The table below lists the band gap and electronic permittivity of 6 crystals that contain oxygen, as calculated with LDA in Quantum ESPRESSO 7.5. The calculations use structures that had previously been relaxed with PBEsol. Calculations with LDA generally underestimate band gaps compared with measurement.

```
crystal  structure  band gap (eV)  electronic relative permittivity
SiO2        P3_221          5.599                              2.50
NaSbO3         R-3          2.726                              3.38
HfSnO4        Cmmm          2.267                              4.51
LaCuSO      P4/nmm          1.551                              7.69
ScBiO3        P3m1          1.367                              6.99
Cs2O          R-3m          0.818                              4.76
```

The largest band gap in the table belongs to SiO2, at 5.599 eV, and the smallest to Cs2O, at 0.818 eV. By and large, the band gap falls as the electronic permittivity rises in this table, so that a higher electronic permittivity usually means a smaller band gap. The tendency has exceptions. One is LaCuSO, which has a higher electronic permittivity than Cs2O (7.69 against 4.76) but a band gap of 1.551 eV, larger than the 0.818 eV of Cs2O.